Table of formation energy and mean nearest-neighbour distance: crystals that contain hafnium

This table holds calculated formation energy and mean nearest-neighbour distance for 8 crystals that contain hafnium. The method is LDA, and the program is Quantum ESPRESSO. Mean atomic masses are fixed by the formulas and need no calculation.

```
crystal,structure,formation energy (eV/atom),mean atomic mass (u),mean nearest-neighbour distance (Å)
ZrHfTa2W2,Pmma,-0.07,166.5,2.812
HfTa3Si4,Pmma,-0.35,104.2,2.574
ZrHfNi2Si4,Pm,-0.69,62.4,2.420
Hf2TiC3,I4/mmm,-0.94,73.5,2.193
Hf3CN,R-3,-1.26,112.3,2.221
ZrHf2Nb3N6,P3m1,-1.81,67.6,2.199
HfTiN2,P-6m2,-2.08,63.6,2.151
Sr2HfTiO6,Amm2,-3.64,49.8,2.052
```

The mean nearest-neighbour distance is largest for ZrHfTa2W2, at 2.812 Å, and smallest for Sr2HfTiO6, at 2.052 Å. By and large, the crystals with the larger mean nearest-neighbour distance are also those with the higher formation energy. Compare Hf3CN with Hf2TiC3. With 2.221 Å, Hf3CN has the larger mean nearest-neighbour distance (against 2.193 Å), yet its formation energy of -1.26 eV/atom is lower than the -0.94 eV/atom of Hf2TiC3.